Calculated density, band gap and lattice parameter a of crystals of the CdI2 type that contain oxygen

Here we summarize rVV10 calculations in the unnamed code of the density, band gap and lattice parameter a for 7 crystals of the CdI2 type that contain oxygen.

\begin{tabular}{lrrr}
\hline
crystal & density (g/cm³) & band gap (eV) & a (Å) \\
\hline
TaO2 & 9.227 & 0.0 & 3.08 \\
SnO2 & 6.080 & 1.3 & 3.26 \\
PtO2 & 10.531 & 1.2 & 3.19 \\
NiO2 & 5.025 & 0.7 & 2.84 \\
HfO2 & 8.252 & 4.2 & 3.27 \\
GeO2 & 5.126 & 2.4 & 2.93 \\
SiO2 & 3.432 & 5.6 & 2.71 \\
\hline
\end{tabular}

Crystals with a higher density mostly have a larger lattice parameter a as well, though the trend is not strict. Compare TaO2 and SnO2. The density is higher for TaO2 (9.227 g/cm³ against 6.080 g/cm³), but the lattice parameter a of TaO2 is smaller (3.08 Å against 3.26 Å), contrary to the trend. Along SiO2 2.71 Å, GeO2 2.93 Å, SnO2 3.26 Å, where one element moves down its group and the rest stays the same, the lattice parameter a goes up at every step.